For 10 films that contain aluminium, the work function and density of states near the Fermi level were calculated with PBEsol in CP2K and collected in the table below. The geometries used here came from an earlier relaxation with r2SCAN.

| crystal | crystal structure | film | work function (eV) | DOS within 0.2 eV of the Fermi level (states/eV per atom) |
|---|---|---|---|---|
| Sr2AlO4(001) | I4/mmm | 12.4 Å | 4.1 | 1.07 |
| TiAl2CoNi2(010) | Amm2 | 4.0 Å | 4.5 | 0.76 |
| TiTaAl3Co(010) | Amm2 | 5.5 Å | 4.4 | 0.89 |
| Al3NiCuPt(110) | P4mm | 6.3 Å | 4.7 | 0.38 |
| SrAlGe(11-20) | P-6m2 | 10.7 Å | 3.7 | 0.44 |
| Al4CoIr2(0001) | R-3m | 13.3 Å | 4.6 | 0.52 |
| ZrAl2(10-10) | P6_3/mmc | 13.7 Å | 3.9 | 0.49 |
| NaAlGe(100) | P4/nmm | 6.2 Å | 3.8 | 0.31 |
| Hf2Al3(100) | Fdd2 | 7.1 Å | 4.0 | 0.78 |
| Al4CoNiRu2(100) | I4/mmm | 8.3 Å | 5.1 | 0.76 |

The largest work function was calculated for Al4CoNiRu2(100), at 5.1 eV, and the smallest work function for SrAlGe(11-20), at 3.7 eV. The work function of a crystal here gave no useful indication of its density of states near the Fermi level. For the 3 crystals that contain nickel, the mean work function came to 4.8 eV. The remaining crystals averaged 4.1 eV.